Calculated band gap and formation energy for crystals of two elements

The band gap and formation energy of 18 crystals of two elements were computed in VASP at the N12 level and are listed here.

```
crystal,structure,band gap (eV),formation energy (eV/atom)
W2Mo3,I4/mmm,0.00,-0.01
GaAs,NiAs type,0.00,-0.02
SnSb,Pmna,0.00,0.01
In2Rh,I4/mcm,0.00,-0.38
Zr6C5,C2/m,0.00,-0.85
In2Co,I4/mcm,0.00,-0.09
Ta2Mo3,I4/mmm,0.00,-0.19
GaAs,zinc blende,0.48,-0.34
GaAs,wurtzite,0.49,-0.33
SrS2,Immm,0.76,-1.22
BaS2,Immm,1.16,-1.32
SrO,zinc blende,2.62,-2.47
GeN2,Pa-3,2.71,0.26
ZrO2,fluorite,3.43,-3.38
Li2O,rutile,3.52,-1.69
ZrO2,I4_1/amd,4.07,-3.42
ZrO2,Pbcn,4.40,-3.40
AlN,wurtzite,4.50,-1.27
```

At 0.26 eV/atom, the formation energy of GeN2 is the highest in the set, and at −3.42 eV/atom, that of ZrO2 (I4_1/amd) is the lowest. Where the formation energy is higher, the band gap is usually smaller. GeN2 and Zr6C5 run against this tendency: GeN2 has the higher formation energy (0.26 eV/atom against −0.85 eV/atom), yet its band gap is larger, 2.71 eV against 0.00 eV. Of the crystals listed, 5 contain oxygen. Their mean formation energy is −2.87 eV/atom, while that of the others is −0.44 eV/atom.